Calculated values (PBEsol, SIESTA) of the mean nearest-neighbour distance and formation energy are tabulated for 15 crystals that contain indium. The mean atomic mass is not a calculated result. It follows from the formula.

| crystal | mean nearest-neighbour distance (Å) | formation energy (eV/atom) | mean atomic mass (u) |
|---|---|---|---|
| Al3InSb3N (R3m) | 2.28 | −0.113 | 71.9 |
| InAuSn (Cm) | 2.85 | −0.150 | 143.5 |
| InBO3 (R-3c) | 1.55 | −2.196 | 34.7 |
| Al3InSe4 (Pm-3m) | 2.79 | −0.435 | 64.0 |
| Ba2VInO6 (P4/mmm) | 2.13 | −2.566 | 53.6 |
| Ga2InSbAs2 (Imm2) | 2.54 | −0.204 | 87.6 |
| InAgSnO4 (Pmc2_1) | 2.15 | −1.212 | 57.9 |
| Ga3InSb4 (Pmm2) | 2.69 | −0.103 | 101.4 |
| InPd (CsCl type) | 2.83 | −0.496 | 110.6 |
| Ga2In4Sb3As3 (C2) | 2.60 | −0.156 | 99.1 |
| InSbTe2Se (C2) | 2.79 | −0.148 | 114.2 |
| In2Rh (antifluorite) | 2.73 | −0.260 | 110.8 |
| In2O3 (R3m) | 2.14 | −1.650 | 55.5 |
| InNi2Cu (P4/mmm) | 2.60 | −0.028 | 73.9 |
| In4SbAs2P (Cm) | 2.62 | −0.146 | 95.2 |

As a rule, the mean atomic mass rises with the mean nearest-neighbour distance in this table. An exception is Al3InSe4: its mean nearest-neighbour distance is larger than that of Ga2In4Sb3As3 (2.79 Å against 2.60 Å), yet its mean atomic mass is lower (64.0 u against 99.1 u).

The mean nearest-neighbour distance of Al3InSe4 (2.79 Å) is close to that of InPd (2.83 Å). Their mean atomic masses, 64.0 u and 110.6 u, differ clearly. The largest mean nearest-neighbour distance in the table is found for InAuSn (2.85 Å), the smallest for InBO3 (1.55 Å).